## Calculated net spin moment per atom and degree of spin polarisation near the Fermi level for crystals that contain titanium

The table lists the net spin moment per atom and degree of spin polarisation near the Fermi level of 19 crystals that contain titanium, calculated with r2SCAN in the unnamed plane-wave code.

<table>
<tr><th>crystal</th><th>structure</th><th>net moment per atom (μB)</th><th>degree of spin polarisation (%)</th></tr>
<tr><td>TiPbN2</td><td>P-6m2</td><td>0.30</td><td>59</td></tr>
<tr><td>ZrTiMo2N4</td><td>P3m1</td><td>0.10</td><td>11</td></tr>
<tr><td>LiTiCo6C2</td><td>P4/mmm</td><td>0.58</td><td>11</td></tr>
<tr><td>TiAlRu</td><td>I4mm</td><td>0.32</td><td>40</td></tr>
<tr><td>TiCr3S6</td><td>R3</td><td>0.40</td><td>85</td></tr>
<tr><td>TiRuPb2O6</td><td>P4/mmm</td><td>0.20</td><td>76</td></tr>
<tr><td>TiBiO3</td><td>cubic perovskite</td><td>0.05</td><td>14</td></tr>
<tr><td>TiCo2Ge</td><td>Heusler</td><td>0.50</td><td>100</td></tr>
<tr><td>La2TiFeO6</td><td>Fm-3m</td><td>0.40</td><td>100</td></tr>
<tr><td>Sr2TiRuO6</td><td>P4/mmm</td><td>0.20</td><td>90</td></tr>
<tr><td>TiCrCN</td><td>R3m</td><td>0.63</td><td>52</td></tr>
<tr><td>La2TiMnS6</td><td>Fm-3m</td><td>0.47</td><td>1</td></tr>
<tr><td>Ti3CrCN3</td><td>Cm</td><td>0.21</td><td>36</td></tr>
<tr><td>TiAg</td><td>I4_1/amd</td><td>0.81</td><td>0</td></tr>
<tr><td>KTi2FeO6</td><td>P4/mmm</td><td>0.50</td><td>100</td></tr>
<tr><td>TiNbO4</td><td>I-4m2</td><td>0.11</td><td>78</td></tr>
<tr><td>TiTaO4</td><td>P-4m2</td><td>0.16</td><td>77</td></tr>
<tr><td>TiCu</td><td>NiAs type</td><td>0.59</td><td>33</td></tr>
<tr><td>Ca2TiRuO6</td><td>P4/mmm</td><td>0.20</td><td>91</td></tr>
</table>

In this set, degree of spin polarisation near the Fermi level and net spin moment per atom do not appear to be related in any clear way. The smallest net spin moment per atom in the table is that of TiBiO3 (0.05 μB), and the largest net spin moment per atom is that of TiAg (0.81 μB).